The table below listed the effective hole mass, band gap and effective electron mass of 13 crystals that contain cadmium, all calculated with r2SCAN in the unnamed code.

```
crystal,structure,hole mass (mₑ),band gap (eV),electron mass (mₑ)
Zn2CdHgSe4,R3m,0.20,0.5,0.066
In2CdTe4,I-4,0.26,1.4,0.135
Zn2Cd3Te3S2,R3m,0.26,0.4,0.117
Mg4Cd5HgTe10,C222,0.31,1.6,0.138
Zn2Cd2SeS3,R3m,0.37,1.6,0.157
CdS,wurtzite,0.41,1.6,0.158
LiAlCd2Se4,I-42m,0.44,2.2,0.185
Na2SrCdSb2,Pmc2_1,0.58,0.6,0.099
Mg2ZnCd2S5,Imm2,0.60,2.5,0.221
MgZnCd2O4,P3m1,0.72,0.6,0.191
K4CdAsP,R3m,2.16,1.1,0.272
Be3CdO4,I-42m,2.30,3.7,0.391
Mg2ZnCdO4,Amm2,2.35,2.0,0.296
```

In this set, the band gap ranged from 0.4 eV for Zn2Cd3Te3S2 to 3.7 eV for Be3CdO4. Crystals with a larger effective electron mass mostly had a larger band gap as well, though the tendency was not strict.

One exception was MgZnCd2O4. Its effective electron mass of 0.191 mₑ was larger than the 0.138 mₑ of Mg4Cd5HgTe10, but its band gap of 0.6 eV was smaller than the 1.6 eV of Mg4Cd5HgTe10. We also recorded an exception for K4CdAsP against Zn2Cd2SeS3. With effective electron mass values of 0.272 mₑ and 0.157 mₑ, K4CdAsP was the one with the larger effective electron mass, but its band gap (1.1 eV) was smaller than that of Zn2Cd2SeS3 (1.6 eV).